Values of mean nearest-neighbour distance, effective electron mass and band gap for crystals that contain oxygen

Below are 7 crystals that contain oxygen with their mean nearest-neighbour distance, effective electron mass and band gap. All values were calculated with rev-vdW-DF2 using VASP.

```
crystal,mean nearest-neighbour distance (Å),electron mass (mₑ),band gap (eV)
H2SO3 (P1),1.17,1.5,5.2
Zr3HfO8 (P-4m2),2.08,0.9,4.1
LaScO3 (P2/m),2.19,1.3,2.8
TaInPb2O6 (Pmm2),2.06,0.4,2.6
GeSn3O4 (P2_1),2.05,0.4,1.5
Mg2Sb2O5 (P-3m1),2.19,0.4,1.0
LiAlO2 (P4mm),1.83,0.4,0.8
```

At 5.2 eV, the band gap of H2SO3 is the largest band gap here. The smallest band gap is that of LiAlO2, at 0.8 eV. The effective electron mass and the band gap mostly move together, so a larger effective electron mass usually means a larger band gap. LaScO3 and Zr3HfO8 go against the trend. With 1.3 mₑ against 0.9 mₑ, LaScO3 has the larger effective electron mass, yet its band gap of 2.8 eV is smaller than the 4.1 eV of Zr3HfO8.